The table below gives the maximum zone-centre phonon frequency without LO shift and lattice parameter c of 6 crystals of space group P6_3, all calculated with SevenNet-l3i5 in SevenNet.

```
crystal   max. phonon at Γ, no LO shift (cm⁻¹)  c (Å)
KScSiO4                                 995.18   9.39
CsAlSiO4                               1050.24   8.92
KGaSiO4                                1046.88   9.01
RbAlSiO4                               1058.56   8.90
AlTlSiO4                               1032.55   8.92
NaAlSiO4                               1102.56   8.90
```

Crystals with a larger lattice parameter c tend to have a lower maximum zone-centre phonon frequency without LO shift, although the relation is not strict. Compared with AlTlSiO4, KGaSiO4 has the larger lattice parameter c (9.01 Å against 8.92 Å) and yet the higher maximum zone-centre phonon frequency without LO shift (1046.88 cm⁻¹ against 1032.55 cm⁻¹). The maximum zone-centre phonon frequency without LO shift is highest for NaAlSiO4 and lowest for KScSiO4, the two values being 1102.56 cm⁻¹ and 995.18 cm⁻¹.